Overview of the calculated distance to the site's neighbours, change in volume per atom and substitution energy of point defects in crystals that contain magnesium

Calculations with HSE06, carried out in the unnamed code, provided the distance to the site's neighbours, change in volume per atom and substitution energy of the 8 point defects in crystals that contain magnesium given in the table.

```
crystal,crystal structure,defect,mean distance to neighbours (Å),change in volume (%),substitution energy (eV)
BaMgAgGe2,I-4m2,"In-doped, cell of 45 atoms",2.84,1.1,0.337
MgGeN2,Pna2_1,"Sn-doped, cell of 32 atoms",2.03,2.2,1.319
MgTe,wurtzite,"Ti-doped, cell of 48 atoms",2.83,0.2,0.810
MgIn7,Fm-3m,"Ca-doped, cell of 32 atoms",3.38,0.8,-1.069
MgAl2O4,Cmcm,"S-doped, cell of 70 atoms",2.20,2.5,5.992
MgHgS2,Cm,"Ag-doped, cell of 32 atoms",2.52,0.2,4.195
MgSe,zinc blende,"Ge-doped, cell of 54 atoms",2.71,0.7,3.271
BaMg2Ge2,I4/mmm,"Li-doped, cell of 25 atoms",2.79,-0.5,-0.049
```

In general, a higher substitution energy is accompanied by a smaller distance to the site's neighbours. This trend is not followed by Ag-doped MgHgS2 and Sn-doped MgGeN2. For Ag-doped MgHgS2, the substitution energy is 4.195 eV and the distance to the site's neighbours is 2.52 Å, while for Sn-doped MgGeN2 they are 1.319 eV and 2.03 Å. Thus the substitution energy of Ag-doped MgHgS2 is higher, but its distance to the site's neighbours is larger. The distance to the site's neighbours ranges from 2.03 Å for Sn-doped MgGeN2 to 3.38 Å for Ca-doped MgIn7.

Neutral defects were assumed throughout. The energies correspond to atoms being exchanged with the pure elements.